Mean nearest-neighbour distance and formation energy of crystals that contain germanium: calculated values

Below, 7 crystals that contain germanium are listed together with their mean nearest-neighbour distance and formation energy, which were obtained from LAK calculations in VASP.

| crystal | structure | mean nearest-neighbour distance (Å) | formation energy (eV/atom) |
|---|---|---|---|
| Ti2GePbO6 | P4mm | 1.9579 | -2.561 |
| TiPtSiGe | Pm | 2.5560 | -0.477 |
| TiGeSe4 | Cmmm | 2.5324 | -0.441 |
| NbWSi3Ge | Cm | 2.6473 | -0.189 |
| NiRuSiGe | P4mm | 2.5059 | -0.172 |
| WSiGe | I4mm | 2.6256 | 0.033 |
| GeTe | rock salt | 3.0545 | 0.114 |

The lowest formation energy was calculated for Ti2GePbO6 and the highest for GeTe, with values of -2.561 eV/atom and 0.114 eV/atom respectively. A tendency is seen for the mean nearest-neighbour distance to rise with the formation energy: a higher formation energy mostly goes with a larger mean nearest-neighbour distance. One exception is given by NiRuSiGe, whose formation energy (-0.172 eV/atom) is higher than that of TiPtSiGe (-0.477 eV/atom) while its mean nearest-neighbour distance (2.5059 Å) is smaller than that of TiPtSiGe (2.5560 Å). The mean formation energy is -1.160 eV/atom for the 3 crystals that contain titanium and -0.053 eV/atom for all others.